# Crystals that contain indium: band gap and formation energy

Using r2SCAN in GPAW, we obtained the band gap and formation energy of 8 crystals that contain indium. The table shows them. The mean atomic mass is not a calculated result. It follows from the formula.

```
crystal       structure  mean atomic mass (u)  band gap (eV)  formation energy (eV/atom)
In3Ag12Au          Pmmm                   115          0.000                      -0.050
In2Ag2Au3Sn3         Pm                   139          0.000                      -0.012
Ga3In2Sb4As          Cm                   100          0.179                      -0.268
KInTeS             Pmm2                    78          0.246                      -0.884
AlIn7N8           P-42m                    59          0.292                      -0.251
In2AsP           Pmn2_1                    84          0.514                      -0.388
AlIn3As4             Cc                    84          0.610                      -0.448
AlIn5WO12            P1                    51          2.921                      -2.092
```

A trend links the two properties. When the formation energy is higher, the band gap is usually smaller. An exception is In2AsP. Its formation energy of -0.388 eV/atom is higher than the -0.884 eV/atom of KInTeS. Its band gap of 0.514 eV is larger than the 0.246 eV of KInTeS. The mean band gap is 1.274 eV among the 3 crystals that contain aluminium and 0.188 eV among the remaining ones.